Using MACE with MACE-MPA-0, we calculated the distance to the site's neighbours and change in volume per atom of 12 vanadium-doped crystals that contain oxygen, and the results are collected in the table.

| crystal | crystal structure | defect | mean distance to neighbours (Å) | change in volume (%) |
|---|---|---|---|---|
| Ti2CdSnO6 | R3 | V-doped, cell of 40 atoms | 2.2126 | -3.99 |
| Ti3WO8 | Cmmm | V-doped, cell of 24 atoms | 2.0553 | 0.33 |
| Ba2ZrHfO6 | P4/mmm | V-doped, cell of 40 atoms | 2.0230 | -1.49 |
| ZrTiO4 | P2/c | V-doped, cell of 36 atoms | 2.0032 | -1.70 |
| La2Ti2O7 | Cmc2_1 | V-doped, cell of 44 atoms | 1.9478 | -0.20 |
| Li2TiWO6 | R3 | V-doped, cell of 40 atoms | 1.9405 | -0.98 |
| Ba2ZnWO6 | Fm-3m | V-doped, cell of 40 atoms | 1.9201 | -1.46 |
| WO3 | P4/nmm | V-doped, cell of 32 atoms | 1.8662 | -0.87 |
| WMoO6 | P4/nmm | V-doped, cell of 32 atoms | 1.8627 | -0.95 |
| W3MoO12 | P4 | V-doped, cell of 32 atoms | 1.8557 | -1.12 |
| SiO2 | P3_221 | V-doped, cell of 27 atoms | 1.8118 | 4.74 |
| BaWO4 | I4_1/a | V-doped, cell of 24 atoms | 1.7635 | -2.64 |

Comparing change in volume per atom with distance to the site's neighbours across the entries reveals no clear pattern. V-doped Ti2CdSnO6 has the largest distance to the site's neighbours in the table, at 2.2126 Å, and V-doped BaWO4 the smallest, at 1.7635 Å. Averaged over the 5 crystals that contain titanium, the distance to the site's neighbours is 2.0319 Å. For the rest, it is 1.8719 Å.